**Electron affinity, effective electron mass and mean nearest-neighbour distance for a set of single layers**

For 7 single layers I calculated the electron affinity, effective electron mass and mean nearest-neighbour distance with PBE+D3(BJ), running the calculations in VASP 6.6.1. The table lists the results.

```
crystal	electron affinity (eV)	electron mass (mₑ)	mean nearest-neighbour distance (Å)
ScSbTe3	4.8	0.3	2.9254
PtSnSe2S2	4.7	0.4	2.4799
PtS2	4.5	0.4	2.3897
In4Te2SeS	4.2	0.2	2.6699
MnBi2Te4	4.1	0.7	2.9676
ZnCd2Cl6	3.9	0.5	2.5541
ZrHfO4	3.4	1.5	2.1033
```

I see a tendency for crystals with a larger effective electron mass to have a smaller electron affinity, with some exceptions. Compare PtSnSe2S2 with In4Te2SeS. With 0.4 mₑ against 0.2 mₑ, PtSnSe2S2 has a larger effective electron mass, yet its electron affinity of 4.7 eV is larger than the 4.2 eV of In4Te2SeS. The effective electron mass ranges from 0.2 mₑ for In4Te2SeS up to 1.5 mₑ for ZrHfO4. I split the table into the 3 crystals that contain sulfur and the others. The mean effective electron mass is 0.3 mₑ for the first group and 0.8 mₑ for the second.